## Effective hole mass and band gap of crystals that contain nitrogen, calculated values

I calculated the effective hole mass and band gap of 9 crystals that contain nitrogen with LAK in VASP 6.6.1. The results are in the table. Structure relaxation was done earlier, with PBEsol. The mean atomic mass is not an output of the calculations but is fixed by the formula.

```
crystal    structure  hole mass (mₑ)  band gap (eV)  mean atomic mass (u)
GaIn7N8         P3m1           0.201          0.481                 61.59
YScN2         P4/mmm           0.379          0.593                 40.47
Sc3AlN4       I4/mmm           0.371          0.991                 27.23
ScAlGaN3        P3m1           0.736          2.028                 30.61
YSc2AlN4          Pm           0.568          2.208                 32.73
ScInN2          Pmmn           0.597          2.465                 46.95
HfSiGeN4      P2_1/m           1.660          2.901                 47.89
Ge2SiN4           Pm           1.553          3.791                 32.77
ScAl2GaN4      P-42m           2.101          3.888                 28.08
```

In most cases, the crystal with the larger effective hole mass also has the larger band gap. Compare YScN2 with Sc3AlN4: effective hole mass 0.379 mₑ against 0.371 mₑ, band gap 0.593 eV against 0.991 eV. The effective hole mass of YScN2 is larger, and still its band gap is smaller. ScAl2GaN4 has the largest band gap in the table (3.888 eV). The smallest band gap belongs to GaIn7N8 (0.481 eV).

These results say nothing about whether every crystal here can be made, and some exist only on paper.